The table lists the minimum direct gap, mean nearest-neighbour distance and maximum atomic spin moment of 9 crystals of space group R3c that contain oxygen, calculated with PBE in VASP 6.6.1. The mean atomic mass is not a calculated result. It follows from the formula.

```
crystal  minimum direct gap (eV)  mean atomic mass (u)  mean nearest-neighbour distance (Å)  max. spin moment of an atom (μB)
HfCoO3                       0.4                  57.1                               2.0407                             2.455
HfMnO3                       2.2                  56.3                               2.0636                             4.369
FeSbO3                       1.0                  45.1                               1.9591                             3.728
ZrFeO3                       0.3                  39.0                               2.0743                             3.427
ZrMnO3                       2.0                  38.8                               2.0705                             4.348
YCrO3                        1.6                  37.8                               2.0318                             2.640
CrCoO3                       0.4                  31.8                               1.9300                             2.547
CrFeO3                       0.6                  31.2                               1.9488                             3.629
TiNiO3                       1.2                  30.9                               1.9074                             1.429
```

Mean atomic mass and mean nearest-neighbour distance tend to rise together in this table. HfCoO3 and ZrFeO3 do not fit. The mean atomic mass is higher for HfCoO3 (57.1 u against 39.0 u), while the mean nearest-neighbour distance of HfCoO3 is smaller (2.0407 Å against 2.0743 Å). Likewise, FeSbO3 and ZrMnO3 do not follow the trend. Of the two, FeSbO3 has the higher mean atomic mass (45.1 u against 38.8 u), while its mean nearest-neighbour distance, 1.9591 Å, is smaller than the 2.0705 Å of ZrMnO3.